The table gives calculated values of the densities of states near the Fermi level for 6 crystals of space group C2/m. The calculations were done in CP2K with PBE+D3. For the relaxation of the crystal structures, PBEsol was used, a different method from the one behind these values. The mean atomic mass does not come from the calculations, since it is fixed by the chemical formula.

```
crystal    DOS within 0.2 eV of the Fermi level (states/eV per atom)  mean atomic mass (u)
AlCu                                                           0.214                 45.26
AlBP2                                                          0.071                 24.93
AgAu4                                                          0.277                179.15
Ag2SnPbS4                                                      0.216                 83.74
BaSb2                                                          0.429                126.95
CuAu3Sn4                                                       0.321                141.16
```

The highest density of states near the Fermi level is found for BaSb2 and the lowest for AlBP2, with values of 0.429 states/eV per atom and 0.071 states/eV per atom. Crystals with a higher density of states near the Fermi level mostly have a higher mean atomic mass as well, although this is a tendency and not a strict rule. An exception is BaSb2: its density of states near the Fermi level is higher than that of AgAu4 (0.429 states/eV per atom against 0.277 states/eV per atom), yet its mean atomic mass is lower (126.95 u against 179.15 u).